The table below lists the effective hole mass, effective electron mass and mean nearest-neighbour distance of 9 single layers that contain selenium. I calculated all values with PBE+D3(BJ) in Quantum ESPRESSO.

```
crystal    hole mass (mₑ)  electron mass (mₑ)  mean nearest-neighbour distance (Å)
In2SeS               3.76               0.215                                 2.60
SnSeS                0.35               0.343                                 2.64
InSe                 3.60               0.183                                 2.67
SnSe2                0.36               0.326                                 2.73
In2TeSe              0.22               0.175                                 2.75
Sb2TeSeS             0.35               0.137                                 2.82
Bi2Se3               0.70               0.113                                 2.90
Bi2TeSe2             0.71               0.098                                 2.94
BiSbTe2Se            0.25               0.096                                 3.01
```

Crystals with a larger effective electron mass mostly have a smaller mean nearest-neighbour distance. The tendency does not hold for SnSeS and In2SeS. The effective electron mass of SnSeS is 0.343 mₑ and that of In2SeS is 0.215 mₑ, but the mean nearest-neighbour distance of SnSeS, 2.64 Å, is larger than the 2.60 Å of In2SeS. I find the largest mean nearest-neighbour distance for BiSbTe2Se, 3.01 Å, and the smallest for In2SeS, 2.60 Å.